Here we collect 10 films that contain fluorine and list their surface energy and band gap. All values were calculated with r2SCAN, using GPAW.

\begin{tabular}{lrrrr}
\hline
crystal & crystal structure & film & surface energy (J/m²) & band gap (eV) \\
\hline
CsSbF6(11-20) & R-3 & 7.6 Å & 0.1 & 6.8 \\
RbAsF6(11-20) & R-3 & 7.6 Å & 0.1 & 6.7 \\
Rb2SiF6(110) & Fm-3m & 12.2 Å & 0.2 & 7.7 \\
BaClF(100) & P4/nmm & 10.9 Å & 0.5 & 5.6 \\
PdF2(001) & rutile & 8.7 Å & 0.6 & 0.0 \\
NaF(110) & rock salt & 11.3 Å & 0.7 & 5.8 \\
NaMgF3(001) & Pnma & 8.0 Å & 0.8 & 6.8 \\
Ag2F(11-20) & CdI2 type & 7.4 Å & 0.8 & 0.0 \\
BeF2(0001) & P3\_121 & 10.6 Å & 0.9 & 7.8 \\
LuOF(0001) & R-3m & 6.2 Å & 1.2 & 5.0 \\
\hline
\end{tabular}

For this set of crystals, band gap and surface energy appear to be unrelated. A similar band gap does not mean a similar surface energy. For Rb2SiF6(110) the values are 7.7 eV and 0.2 J/m², for BeF2(0001) they are 7.8 eV and 0.9 J/m².